**Crystals that contain aluminium: band gaps**

For this comparison I took 13 crystals that contain aluminium and calculated their band gaps with PBE+D3(BJ), using GPAW. The mean atomic mass is not a result of the calculations. I read it off the formula.

| crystal | band gap (eV) | mean atomic mass (u) |
|---|---|---|
| Al2Ga3As2P3 (Cm) | 1.50 | 51 |
| Al2Te3 (P-3m1) | 0.00 | 87 |
| Al3B5Sb8 (P3m1) | 0.00 | 69 |
| AlGa6InAs4P4 (P1) | 0.97 | 61 |
| AlB3SbN3 (Pmm2) | 0.00 | 28 |
| Al3B3P2N4 (Amm2) | 0.95 | 19 |
| Al2PN (P3m1) | 0.00 | 25 |
| AlGa2SbAs2 (P3m1) | 0.00 | 73 |
| Al2SeS (Cm) | 1.25 | 41 |
| Al4TeSe2S (P3) | 1.14 | 53 |
| AlP (zinc blende) | 1.57 | 29 |
| Al2AsP (P3m1) | 1.68 | 40 |
| AlGa2In9Te3Se9 (P31m) | 0.16 | 96 |

There is no obvious pattern connecting the band gap with the mean atomic mass in this set.